### Calculated band gap, mean nearest-neighbour distance and effective hole mass for a set of crystals that contain thallium

The table below lists the band gap, mean nearest-neighbour distance and effective hole mass of 7 crystals that contain thallium, calculated with r2SCAN+D3(BJ) in VASP 6.6.1.

| crystal | structure | band gap (eV) | mean nearest-neighbour distance (Å) | hole mass (mₑ) |
|---|---|---|---|---|
| Al2GaTl3TeSe5 | Cm | 0.98 | 2.502 | 0.26 |
| AlGa2Tl3TeSe5 | Cm | 0.65 | 2.507 | 0.19 |
| GaTlS2 | P-6m2 | 0.73 | 2.467 | 0.35 |
| BaSrTl4O4 | P2/m | 1.71 | 2.576 | 0.62 |
| GaTlSeS | P-6m2 | 0.31 | 2.517 | 0.12 |
| Al3Tl3TeSe5 | Cm | 1.15 | 2.496 | 0.30 |
| GaTlS2 | P3m1 | 0.78 | 2.465 | 0.27 |

Knowing the mean nearest-neighbour distance of a crystal in this set tells us little about its effective hole mass.